### Calculated formation energy, volume per atom and density for crystals of space group Pmmm

This table covers 7 crystals of space group Pmmm. It shows formation energy, volume per atom and density. These were computed with PBEsol, using the unnamed code. Note on the mass column: it is taken from the formula, not from the calculations.

```
crystal    formation energy (eV/atom)  mean atomic mass (u)  volume per atom (Å³)  density (g/cm³)
Zr3HfSe8                       -1.034                    90                 22.51              6.7
Cd4Se3S                        -0.490                    90                 21.63              6.9
Zr3HfS8                        -1.343                    59                 19.67              5.0
ZrTi3Si4                       -0.609                    43                 14.96              4.8
Al6Cu5Ir                       -0.326                    56                 12.96              7.2
HfTiNbVO8                      -2.886                    42                 11.09              6.2
Zr3HfO8                        -3.481                    48                 10.79              7.4
```

There is a tendency here. A higher mean atomic mass mostly means a larger volume per atom. The tendency does not hold for Al6Cu5Ir and ZrTi3Si4. The mean atomic mass is 56 u for Al6Cu5Ir and 43 u for ZrTi3Si4. The volume per atom is 12.96 Å³ for Al6Cu5Ir and 14.96 Å³ for ZrTi3Si4, so smaller for Al6Cu5Ir. Zr3HfSe8 has the largest volume per atom, at 22.51 Å³. Zr3HfO8 has the smallest, at 10.79 Å³.